## Calculated values of volume per atom and density for crystals that contain cadmium

This table collects calculated values of volume per atom and density for 19 crystals that contain cadmium. The calculations used PBE as implemented in VASP 6.6.1. The mean atomic mass is not a result of the calculations. It follows directly from the formula.

```
crystal	structure	volume per atom (Å³)	mean atomic mass (u)	density (g/cm³)
Be2CdO3	P2/m	16.2	29.7	3.05
Be2CdS3	P4/mmm	18.4	37.8	3.40
Mg4CdS3	Pm-3m	19.9	38.2	3.18
BeCdS4	P2/m	18.1	41.6	3.81
CdF3	Im-3m	13.0	42.4	5.41
CdS5	P2_12_12	32.7	45.5	2.31
Be3CdSe4	I4/mmm	17.5	56.9	5.40
CdSeS3	cubic perovskite	22.5	57.5	4.25
MgTiCd	P-6m2	20.0	61.5	5.11
Cd2SnO3	P-6m2	16.5	65.3	6.57
MgCdTeS	P3m1	26.9	74.1	4.58
Cd2S	P-4m2	26.0	85.6	5.47
Cd2Se5	R-3m	25.4	88.5	5.78
K3Cd2Os	P4mm	47.6	88.7	3.09
Sr3Cd	Cu3Au type	42.8	93.8	3.64
MgCdTe3	R-3m	36.0	103.9	4.79
Zn2CdTe3	I4/mmm	28.2	104.3	6.14
Cd3Te	Cu3Au type	25.9	116.2	7.45
CdTe3	Cu3Au type	28.4	123.8	7.23
```

Where the mean atomic mass is higher, the volume per atom is usually larger too. Cd2Se5 and CdS5 form an exception. The mean atomic mass of Cd2Se5 (88.5 u) is higher than that of CdS5 (45.5 u). Even so, the volume per atom of Cd2Se5 (25.4 Å³) is smaller than that of CdS5 (32.7 Å³).

The mean atomic mass hardly separates Cd2Se5 (88.5 u) from K3Cd2Os (88.7 u). The volume per atom does, with 25.4 Å³ against 47.6 Å³. Of the crystals in the table, 4 contain beryllium. Their volume per atom averages 17.6 Å³, against 27.5 Å³ for the others. The volume per atom ranges from 13.0 Å³ for CdF3 to 47.6 Å³ for K3Cd2Os.